## Crystals of three elements: elastic constant C11 and volume per atom

For 9 crystals of three elements, elastic constant C11 and volume per atom were calculated with r2SCAN, using the unnamed plane-wave code. The results are tabulated below.

| crystal | C11 (GPa) | volume per atom (Å³) |
|---|---|---|
| HfNiO3 (R-3) | 310 | 11.233 |
| RuWSi (half-Heusler) | 325 | 16.195 |
| GeSnO4 (P-42_1m) | 283 | 10.655 |
| BaHgSe2 (R-3m) | 24 | 44.079 |
| Al5RhMo2 (P4/mmm) | 230 | 14.824 |
| SrMg2Si2 (P-3m1) | 51 | 26.141 |
| RbCdF3 (cubic perovskite) | 125 | 17.216 |
| SrNiBr6 (R-3m) | 13 | 30.480 |
| ScNbB4 (P6/mmm) | 619 | 9.516 |

Crystals with a larger volume per atom mostly have a lower elastic constant C11. RuWSi and GeSnO4 go against this tendency. RuWSi has the larger volume per atom (16.195 Å³ against 10.655 Å³), yet its elastic constant C11 is higher: 325 GPa against 283 GPa.